The table below lists density of states near the Fermi level and volume per atom for 11 crystals that contain silicon. All values were calculated at the PBE level with VASP.

| crystal | structure | DOS within 0.2 eV of the Fermi level (states/eV per atom) | volume per atom (Å³) |
|---|---|---|---|
| AuPtSi2 | P2_1/m | 0.31 | 17.141 |
| Pt2Si3 | P6_3/mmc | 0.31 | 16.249 |
| TiVMoSi6 | P2 | 0.40 | 13.495 |
| ZnCo3Si5 | P3m1 | 0.49 | 13.229 |
| ZrSiS4 | Cmmm | 0.13 | 20.234 |
| Ni3Pt3Si2 | Pmmm | 0.44 | 12.924 |
| LuCo2SiGe | I4mm | 0.57 | 14.802 |
| Zn3Pt3SiSn | Amm2 | 0.36 | 16.033 |
| ZrPdRuSi2 | I-4m2 | 0.44 | 15.715 |
| Al3Pd4Si | R3 | 0.21 | 14.573 |
| HfTiSi2Ge2 | C2 | 0.35 | 16.162 |

Crystals with a higher density of states near the Fermi level tend to have a smaller volume per atom, though not in every case. A counterexample is Zn3Pt3SiSn against Al3Pd4Si: its density of states near the Fermi level is higher (0.36 states/eV per atom against 0.21 states/eV per atom), but its volume per atom of 16.033 Å³ is larger than the 14.573 Å³ of Al3Pd4Si. The largest volume per atom in the table belongs to ZrSiS4 (20.234 Å³), the smallest to Ni3Pt3Si2 (12.924 Å³).